# Table of minimum direct gaps for crystals of space group Fm-3m

The table lists the minimum direct gaps of 15 crystals of space group Fm-3m, calculated with LDA in PySCF. The structures used in these calculations had previously been relaxed with PBEsol. The mean atomic mass is not a calculated result but follows directly from the chemical formula.

```json
[
  {"crystal": "Cs2AgBiCl6", "mean atomic mass (u)": 79.5, "minimum direct gap (eV)": 2.48},
  {"crystal": "K2SnCl6", "mean atomic mass (u)": 45.5, "minimum direct gap (eV)": 2.06},
  {"crystal": "Cs2LaAgCl6", "mean atomic mass (u)": 72.5, "minimum direct gap (eV)": 3.75},
  {"crystal": "Cs2TeI6", "mean atomic mass (u)": 128.3, "minimum direct gap (eV)": 1.41},
  {"crystal": "K3Bi", "mean atomic mass (u)": 81.6, "minimum direct gap (eV)": 0.24},
  {"crystal": "Cs2TeCl6", "mean atomic mass (u)": 67.3, "minimum direct gap (eV)": 2.68},
  {"crystal": "K2TiCl6", "mean atomic mass (u)": 37.6, "minimum direct gap (eV)": 1.97},
  {"crystal": "Cs3Bi", "mean atomic mass (u)": 151.9, "minimum direct gap (eV)": 0.76},
  {"crystal": "Ba2CdWO6", "mean atomic mass (u)": 66.7, "minimum direct gap (eV)": 3.55},
  {"crystal": "Cs2AgPCl6", "mean atomic mass (u)": 61.7, "minimum direct gap (eV)": 1.85},
  {"crystal": "Sr2AlSbO6", "mean atomic mass (u)": 42.0, "minimum direct gap (eV)": 1.90},
  {"crystal": "K2TaNbO6", "mean atomic mass (u)": 44.8, "minimum direct gap (eV)": 1.79},
  {"crystal": "Ba2ZnWO6", "mean atomic mass (u)": 62.0, "minimum direct gap (eV)": 3.39},
  {"crystal": "Cs2TeBr6", "mean atomic mass (u)": 97.0, "minimum direct gap (eV)": 2.14},
  {"crystal": "Ba2ZnMoO6", "mean atomic mass (u)": 53.2, "minimum direct gap (eV)": 2.36}
]
```

The data give no indication of a systematic dependence of the minimum direct gap on the mean atomic mass. The mean atomic mass is almost equal for Cs2AgPCl6 and Ba2ZnWO6, at 61.7 u and 62.0 u. The minimum direct gap, in contrast, is 1.85 eV for Cs2AgPCl6 and 3.39 eV for Ba2ZnWO6.